The following table gathers the mean nearest-neighbour distance and surface energy of 10 films with (100) faces. All values come from calculations with PET-OMAD-S, carried out in UPET 0.3.1.

| crystal | crystal structure | film | mean nearest-neighbour distance (Å) | surface energy (J/m²) |
|---|---|---|---|---|
| La2SnS5(100) | Pbam | 11.9 Å | 2.6466 | 0.236 |
| BaLi2GeS4(100) | I-42m | 6.7 Å | 2.3701 | 0.415 |
| Al3GaInAs5(100) | Imm2 | 6.1 Å | 2.4742 | 0.721 |
| Ga2InP3(100) | Imm2 | 7.9 Å | 2.3655 | 0.785 |
| La3Sc(100) | Imm2 | 7.2 Å | 3.2170 | 0.805 |
| Sc5AlN6(100) | C2/m | 20.1 Å | 2.1549 | 1.221 |
| TaWSi2Ge2(100) | C2/m | 4.1 Å | 2.5713 | 1.763 |
| NiPtSi2(100) | Pmn2_1 | 14.0 Å | 2.3198 | 1.849 |
| Hf2TaC3(100) | C2/m | 13.6 Å | 2.2066 | 1.853 |
| NbW(100) | Cmmm | 6.5 Å | 2.6559 | 3.379 |

Of the crystals in the table, La3Sc(100) has the largest mean nearest-neighbour distance, 3.2170 Å, and Sc5AlN6(100) the smallest, 2.1549 Å. For these crystals, knowing the mean nearest-neighbour distance tells us little about the surface energy, since the two are not clearly related here. Compare La2SnS5(100) with NbW(100): their mean nearest-neighbour distance is almost the same, 2.6466 Å against 2.6559 Å, while their surface energy stands well apart, 0.236 J/m² against 3.379 J/m².